This entry collects mean nearest-neighbour distance and density for 12 crystals of space group Cmm2 that contain molybdenum. None of the values is measured: I calculated all of them in VASP with r2SCAN.

```
crystal     mean nearest-neighbour distance (Å)  density (g/cm³)
WMo                                      2.7372             14.7
NbW2Mo3                                  2.7277             12.9
TaNbWMo3                                 2.7447             12.6
TiTa3Mo4                                 2.7092             12.2
Zr2V3W4Mo                                2.6203             12.1
IrW2MoO8                                 1.9671              9.7
NbMo                                     2.7418              9.4
WMoSi2Ge2                                2.6193              9.4
Hf2WMoSi8                                2.6197              8.1
Mo3Ge2PbC2                               2.2134              7.4
Ta2MoO8                                  1.8788              6.4
Nb2MoO8                                  1.8425              4.4
```

I find the highest density for WMo and the lowest for Nb2MoO8, at 14.7 g/cm³ and 4.4 g/cm³ respectively. Where one crystal has a larger mean nearest-neighbour distance than another, its density is usually higher too. The density of NbMo is lower than that of TiTa3Mo4 (9.4 g/cm³ against 12.2 g/cm³), even though NbMo has the larger mean nearest-neighbour distance (2.7418 Å against 2.7092 Å). Another case that does not fit is Hf2WMoSi8 compared with IrW2MoO8. With 2.6197 Å against 1.9671 Å, Hf2WMoSi8 has the larger mean nearest-neighbour distance, and still its density of 8.1 g/cm³ is lower than the 9.7 g/cm³ I obtain for IrW2MoO8.